# Electron affinity and minimum direct gap for a set of films with (010) faces that contain sulfur

Using VASP with r2SCAN+rVV10, we obtained the electron affinity and minimum direct gap of 6 films with (010) faces that contain sulfur, listed below. The geometries used here come from earlier relaxations with r2SCAN.

```
crystal         crystal structure    film  electron affinity (eV)  minimum direct gap (eV)
MgPbS2(010)                  Pmmn  17.1 Å                    3.00                    2.079
KCSN(010)                    Pbcm  16.4 Å                    1.61                    4.656
AlGaS3(010)                    Cc  12.8 Å                    4.17                    2.538
Cd2HgTe2S(010)               Imm2   8.9 Å                    4.52                    1.006
TlBS3(010)                 P2_1/c   5.9 Å                    2.46                    2.778
BaAg2SnS4(010)               I222   7.1 Å                    3.94                    2.002
```

The electron affinity is largest for Cd2HgTe2S(010) (4.52 eV) and smallest for KCSN(010) (1.61 eV). Crystals with a larger electron affinity tend to have a smaller minimum direct gap. The trend does not hold for AlGaS3(010) and MgPbS2(010). Although AlGaS3(010) has the larger electron affinity (4.17 eV versus 3.00 eV), its minimum direct gap of 2.538 eV is larger than the 2.079 eV of MgPbS2(010).